### Crystals of space group Pmmm and their calculated lattice parameter b and density

For 13 crystals of space group Pmmm, the lattice parameter b and density given below were calculated at the PET-MAD-S 1.6+D3(BJ) level using UPET. Unlike the other columns, the mean atomic mass is determined by the formula alone.

| crystal | b (Å) | density (g/cm³) | mean atomic mass (u) |
|---|---|---|---|
| K2SnPbICl5 | 6.035 | 3.20 | 70.8 |
| Rb2SrSnIBr5 | 6.121 | 3.62 | 90.4 |
| KAlAgF5 | 5.494 | 3.81 | 33.6 |
| Cs2SnPbICl5 | 6.048 | 3.97 | 89.6 |
| Sc4AlGaN6 | 4.438 | 4.79 | 30.0 |
| YScAlN3 | 4.613 | 4.90 | 33.8 |
| Zr2SiGeO8 | 6.475 | 5.26 | 34.3 |
| Zr3GeO8 | 6.682 | 5.49 | 39.5 |
| Sc3InN4 | 4.521 | 5.52 | 38.2 |
| YScGaN3 | 4.659 | 5.74 | 40.9 |
| SiGeSn2O8 | 6.372 | 6.24 | 38.8 |
| YScInN3 | 4.699 | 6.30 | 48.5 |
| BaSrHfTiO6 | 5.696 | 6.90 | 54.7 |

The density ranges from 3.20 g/cm³ for K2SnPbICl5 to 6.90 g/cm³ for BaSrHfTiO6. The lattice parameter b and the density of these crystals do not appear to be related in any systematic way. Of the crystals listed, 3 contain iodine. Their mean density is 3.60 g/cm³, while that of the others is 5.50 g/cm³. It should be borne in mind that such calculations do not show whether every crystal listed can be synthesised. Some are known only as computed structures.